**Surface energy, electron affinity and band gap of films that contain arsenic**

Calculated values of the surface energy, electron affinity and band gap follow for 11 films that contain arsenic. The method is r2SCAN, and the program is the unnamed code.

| crystal | crystal structure | film | surface energy (J/m²) | electron affinity (eV) | band gap (eV) |
|---|---|---|---|---|---|
| SrMg2As2(11-20) | P-3m1 | 13.2 Å | 0.87 | 2.67 | 1.757 |
| KHgAs(11-20) | P6_3/mmc | 9.0 Å | 0.36 | 2.94 | 1.046 |
| Sr2ZnAsP(100) | Cmc2_1 | 6.3 Å | 0.97 | 3.07 | 0.579 |
| LaAs2(001) | P2_1/c | 20.3 Å | 1.00 | 3.30 | 0.357 |
| In3AsP2(11-20) | P3m1 | 4.3 Å | 0.54 | 3.49 | 2.019 |
| Al4SbAsP2(11-20) | R3m | 4.1 Å | 0.62 | 3.62 | 2.271 |
| GaInSbAs(11-20) | R3m | 4.3 Å | 0.33 | 3.64 | 1.629 |
| Al4GaAs5(010) | Cm | 8.0 Å | 0.82 | 4.09 | 1.487 |
| AlGa2SbAs2(11-20) | P3m1 | 10.3 Å | 0.64 | 4.17 | 0.911 |
| Ga2AsP(11-20) | R3m | 9.8 Å | 0.80 | 4.20 | 1.144 |
| BeSnAs2(110) | I-42d | 15.8 Å | 0.85 | 4.52 | 0.600 |

For these crystals, the surface energy gives no clear indication of the electron affinity.